Calculated volume per atom and density for crystals that contain aluminium

The table gives volume per atom and density of 12 crystals that contain aluminium. These are calculated values, obtained with PBE in VASP. The calculations do not give the mean atomic mass. The formula fixes it.

| crystal | structure | volume per atom (Å³) | density (g/cm³) | mean atomic mass (u) |
|---|---|---|---|---|
| Al6O | Im-3 | 25.17 | 1.7 | 25 |
| ScAl3F | P4_2/mcm | 28.26 | 1.7 | 29 |
| Al5As | P-6m2 | 28.84 | 2.0 | 35 |
| ScAl2N3 | P-62m | 16.30 | 2.4 | 23 |
| AlGaC4N4 | Cmmm | 13.69 | 2.4 | 20 |
| ScAl4 | P6/mmm | 20.77 | 2.4 | 31 |
| SrAlO | P6_3mc | 17.88 | 4.0 | 44 |
| AlAs4 | I4/mmm | 24.52 | 4.4 | 65 |
| AlGa2 | fluorite | 20.23 | 4.6 | 55 |
| Al3InN4 | I4/mmm | 9.74 | 5.4 | 31 |
| Ta3NbAl16 | P1 | 16.44 | 5.4 | 53 |
| TiTaAlWC4 | Ima2 | 10.38 | 9.8 | 61 |

The volume per atom ranges from 9.74 Å³ for Al3InN4 to 28.84 Å³ for Al5As. Crystals with a higher density mostly have a smaller volume per atom.

AlGa2 and AlGaC4N4 go against this. AlGa2 has the higher density (4.6 g/cm³ against 2.4 g/cm³), yet its volume per atom is larger: 20.23 Å³ against 13.69 Å³. Why is AlGa2 denser than AlGaC4N4 despite more volume per atom? The mean atomic mass is higher: 55 u for AlGa2, 20 u for AlGaC4N4. Since density is mass per atom over volume per atom, the heavier atoms outweigh the extra volume.